### Calculated Debye temperature, elastic constant C44 and lattice parameter a for crystals with the zinc-blende structure

For 11 crystals with the zinc-blende structure the calculated Debye temperature, elastic constant C44 and lattice parameter a are given below. The calculations used PBEsol and were run in the unnamed plane-wave code. The mean atomic mass is fixed by the formula and is not an output of the calculations.

```
crystal  elastic Debye temperature (K)  C44 (GPa)  mean atomic mass (u)   a (Å)
InSb                               195      27.44                118.29  6.5195
CdTe                               161      19.84                120.00  6.4893
CuTe                               122      11.91                 95.57  5.7867
GaAs                               333      55.03                 72.32  5.6590
SiGe                               454      69.50                 50.36  5.5403
GaP                                434      67.34                 50.35  5.4387
CuSe                               167      17.01                 71.26  5.3994
InN                                370      80.31                 64.41  4.9866
GaN                                612     151.62                 41.87  4.4981
AlN                                914     178.88                 20.49  4.3777
SiC                               1146     243.01                 20.05  4.3568
```

The elastic constant C44 is highest for SiC, with 243.01 GPa, and lowest for CuTe, with 11.91 GPa. On the whole, the elastic constant C44 rises with the Debye temperature: where the Debye temperature is higher, the elastic constant C44 is mostly higher too. Compare SiGe and InN: Debye temperature 454 K and 370 K, elastic constant C44 69.50 GPa and 80.31 GPa. Here the crystal with the higher Debye temperature has the lower elastic constant C44, against the trend. The series AlN 178.88 GPa, GaN 151.62 GPa, InN 80.31 GPa shows the elastic constant C44 decreasing with each step down the group. Among the 3 crystals that contain nitrogen, the mean elastic constant C44 is 136.94 GPa, compared with 63.88 GPa for the remaining ones.